**Table of band gaps: crystals that contain oxygen**

Calculated values of band gaps follow for 9 crystals that contain oxygen. Method: revPBE. Program: SIESTA. The structures had been relaxed beforehand with PBEsol. Mean atomic mass is taken from the formula rather than calculated.

<table>
<tr><th>crystal</th><th>mean atomic mass (u)</th><th>band gap (eV)</th></tr>
<tr><td>ZrHfSi2O8 (I-4)</td><td>37.8</td><td>4.358</td></tr>
<tr><td>Sr2HfSnO6 (I4/m)</td><td>56.8</td><td>4.245</td></tr>
<tr><td>CaTi2SnO6 (P4/mmm)</td><td>35.1</td><td>1.559</td></tr>
<tr><td>HfWO5 (I4mm)</td><td>63.2</td><td>1.518</td></tr>
<tr><td>SrTi2SnO6 (P4/mmm)</td><td>39.8</td><td>1.515</td></tr>
<tr><td>BaTi2SnO6 (P4/mmm)</td><td>44.8</td><td>1.443</td></tr>
<tr><td>Sr2GePbO6 (P4/mmm)</td><td>55.1</td><td>0.000</td></tr>
<tr><td>La2TiFeO6 (P4/mmm)</td><td>47.8</td><td>0.000</td></tr>
<tr><td>TiVO4 (I4_1md)</td><td>27.1</td><td>0.000</td></tr>
</table>

- The band gap decreases step by step in CaTi2SnO6 1.559 eV, SrTi2SnO6 1.515 eV, BaTi2SnO6 1.443 eV, a series in which one element descends one group.
- In this set, the band gap does not follow the mean atomic mass in any clear way.
- Taking the 3 crystals that contain hafnium, the band gap averages 3.374 eV, against 0.753 eV for the remainder.

Band gaps calculated with revPBE are usually smaller than measured ones.